### Computed band gap and mean nearest-neighbour distance of crystals of space group F-43m

For 7 crystals of space group F-43m, the band gap and mean nearest-neighbour distance given below were calculated with vdW-DF3-opt1 using Quantum ESPRESSO.

```
crystal,band gap (eV),mean nearest-neighbour distance (Å)
ZrAl2Ru,0.26,2.74
HfMnIrGe,0.00,2.66
TiAl2Ru,0.44,2.64
ZrTaV4,0.00,2.68
Cu8SeO3,0.79,1.88
Cu8Se3O,1.24,2.07
HfAl2Ru,0.00,2.73
```

Of all entries, the largest mean nearest-neighbour distance belongs to ZrAl2Ru (2.74 Å) and the smallest mean nearest-neighbour distance to Cu8SeO3 (1.88 Å). Where the band gap is larger, the mean nearest-neighbour distance is usually smaller.

One departure from the trend concerns ZrAl2Ru and HfMnIrGe. The band gap is 0.26 eV for ZrAl2Ru and 0.00 eV for HfMnIrGe, while the mean nearest-neighbour distance is 2.74 Å and 2.66 Å respectively, so the mean nearest-neighbour distance of ZrAl2Ru is larger. Along the series TiAl2Ru 2.64 Å, ZrAl2Ru 2.74 Å, HfAl2Ru 2.73 Å, in which a single element descends one group, the mean nearest-neighbour distance changes direction along the way.